The table below covers 6 films that contain rubidium. Its columns give the band gap, ionisation energy and electron affinity. None of these values was measured. They come from HSE06 calculations in the unnamed plane-wave code. Before these calculations, the structures had been relaxed with PBE.

```
crystal,crystal structure,film,band gap (eV),ionisation energy (eV),electron affinity (eV)
RbBH4(001),–,"10 Å, H at the surface",6.72,7.4,0.71
Rb3B3H8F4(001),–,"10 Å, F at the surface",6.67,7.4,0.76
RbF(001),rock salt,17.2 Å,6.51,7.1,0.55
RbTlSnF6(11-20),P3m1,9.3 Å,6.19,8.7,2.47
RbBiO2(001),C2/c,5.0 Å,3.46,5.1,1.65
Rb3B3H8Cl4(001),–,"10 Å, Cl at the surface",2.41,4.6,2.22
```

In most cases a larger electron affinity goes with a smaller band gap. Take RbBH4(001) and RbF(001). The electron affinity of RbBH4(001) is larger, 0.71 eV against 0.55 eV. But its band gap is larger, 6.72 eV against 6.51 eV.